VASP was used with r2SCAN to calculate the formation energy and effective hole mass of 18 crystals of space group R3. The table gives the results.

\begin{tabular}{lrr}
\hline
crystal & formation energy (eV/atom) & hole mass (mₑ) \\
\hline
Al2GaInS6 & -0.93 & 0.67 \\
Ag6AsPS6 & -0.17 & 0.57 \\
NaLiTa2O6 & -2.94 & 2.45 \\
Cd2Ge2N3Cl3 & -0.31 & 0.96 \\
LiSn2BiO6 & -1.74 & 1.77 \\
ScAlIn2O6 & -2.68 & 1.60 \\
NaLiNb2O6 & -2.81 & 2.78 \\
Ag6SbPSe6 & -0.15 & 0.57 \\
Na2TaNbSe6 & -0.89 & 0.75 \\
Sc2TiSbO6 & -2.98 & 4.68 \\
Li2ZrWO6 & -2.81 & 2.27 \\
Y2GaTlO6 & -2.61 & 2.02 \\
K6NbSbSe8 & -1.18 & 1.40 \\
ScAlSnPbO6 & -2.52 & 1.88 \\
Lu3Al4InO12 & -3.34 & 1.93 \\
MgCdGePbO6 & -1.70 & 1.88 \\
Li7VO6 & -2.25 & 1.11 \\
AlIn5N6 & -0.36 & 0.26 \\
\hline
\end{tabular}

For Ag6SbPSe6, the formation energy is −0.15 eV/atom. No other crystal here reaches that. At the other end stands Lu3Al4InO12, with −3.34 eV/atom. In most pairs of crystals, the one with the higher formation energy has the smaller effective hole mass. Check NaLiNb2O6 and Lu3Al4InO12 for yourself. NaLiNb2O6 has the higher formation energy (−2.81 eV/atom, against −3.34 eV/atom for Lu3Al4InO12), yet its effective hole mass (2.78 mₑ) is larger than that of Lu3Al4InO12 (1.93 mₑ). Split the table in two. The 11 crystals that contain oxygen average −2.58 eV/atom in formation energy. The others average −0.57 eV/atom.